**Crystals of three elements: bulk modulus, formation energy and elastic constant C44**

For 13 crystals of three elements, the bulk modulus, formation energy and elastic constant C44 were calculated with PET-OMat-S in UPET 0.3.1 and collected in the table below.

\begin{tabular}{lrrr}
\hline
crystal & bulk modulus (GPa) & formation energy (eV/atom) & C44 (GPa) \\
\hline
Al6InN7 (R-3m) & 245.50 & -0.99 & 146.9 \\
TiWN (P3m1) & 237.41 & -0.81 & 92.2 \\
Cr2WN3 (P-6m2) & 223.97 & -0.45 & 98.0 \\
Ru6SiGe2 (P-6) & 214.45 & -0.04 & 106.9 \\
Sc2GaN3 (P-3m1) & 197.19 & -1.30 & 72.5 \\
Ni2CuPt (P3m1) & 192.52 & 0.02 & 49.7 \\
V2AlFe3 (P4/mmm) & 185.67 & -0.29 & 98.5 \\
TiMoSi (P-62m) & 184.49 & -0.60 & 90.2 \\
NiCu6Pt (Fm-3m) & 157.09 & -0.06 & 89.1 \\
MgSnN2 (P-4m2) & 121.09 & -0.38 & 86.4 \\
Sc3AlSi (Pm-3m) & 60.53 & -0.13 & 23.4 \\
In2CdSe4 (spinel) & 50.68 & -0.54 & 22.1 \\
Sn3PbSe4 (Pm-3m) & 46.32 & -0.47 & 11.7 \\
\hline
\end{tabular}

Crystals with a higher elastic constant C44 tended to have a higher bulk modulus as well. An exception was TiMoSi: its elastic constant C44 of 90.2 GPa was higher than the 72.5 GPa of Sc2GaN3, yet its bulk modulus, 184.49 GPa, was lower than that of Sc2GaN3, 197.19 GPa.